# The band gap, effective electron mass and volume per atom of crystals that contain selenium

For 9 crystals that contain selenium we list here the band gap, effective electron mass and volume per atom, which were obtained from calculations with PBEsol, carried out in the unnamed code.

| crystal | band gap (eV) | electron mass (mₑ) | volume per atom (Å³) |
|---|---|---|---|
| LiAl3As2Se2 (P-4m2) | 1.8 | 0.36 | 22.8 |
| CdCu2SiSe2S2 (Fmm2) | 0.7 | 0.13 | 20.2 |
| Cu2Se (Pn-3m) | 1.7 | 0.35 | 22.7 |
| MgCd2Se2S (Cmc2_1) | 1.4 | 0.14 | 26.2 |
| ScPSe2S2 (C2) | 0.8 | 0.83 | 23.9 |
| Al2Ag2SeS3 (C2) | 1.6 | 0.19 | 21.5 |
| Zn2Pb2TeSe2S (P3m1) | 0.5 | 0.37 | 29.4 |
| Zr4SeO7 (Pmm2) | 1.2 | 0.69 | 13.5 |
| Ge2PbTe2Se (P1) | 0.5 | 0.27 | 27.5 |

If one sets the effective electron mass against the volume per atom, no consistent pattern emerges for these crystals. Among these crystals the effective electron mass is largest for ScPSe2S2, at 0.83 mₑ, and smallest for CdCu2SiSe2S2, at 0.13 mₑ.

Calculations of this kind do not show whether all of these crystals can actually be made, and some of them exist only on paper.